What follows is a table of 8 point defects in crystals that contain aluminium. The maximum shift of a host atom and outward shift of the neighbours given for each were calculated in SIESTA 5.4.2 with PBE.

```
crystal     crystal structure                                                                 defect  max. shift of a host atom (Å)  mean outward shift of neighbours (Å)
AlGaSbP                   R3m                                    Sb-on-Al antisite, cell of 28 atoms                           0.82                                   0.3
Al2BiSb                    Pm                      Sb-on-Al antisite (site 6 of 6), cell of 24 atoms                           0.27                                   0.2
AlCu                   P4/mmm  Cu vacancy, +1.5% biaxial strain in the (001) plane, cell of 31 atoms                           0.15                                   0.0
Al4CoCu                P4/mmm                                           Cu vacancy, cell of 23 atoms                           0.09                                  -0.1
LiAl2Ir               Heusler                                           Li vacancy, cell of 31 atoms                           0.10                                  -0.1
AlIn3P4                 P-4m2                       P-on-In antisite (site 1 of 2), cell of 32 atoms                           0.11                                  -0.1
Al2Ga3P3N2                R3m                              N vacancy (1-fold site), cell of 29 atoms                           0.48                                  -0.3
AlIn2SbP2                P3m1                             In vacancy (site 1 of 4), cell of 35 atoms                           0.57                                  -0.4
```

The largest outward shift of the neighbours in the table belongs to the Sb-on-Al antisite in AlGaSbP (0.3 Å), the smallest to the In vacancy in AlIn2SbP2 (-0.4 Å). Between the outward shift of the neighbours and the maximum shift of a host atom no clear relation can be seen in this table.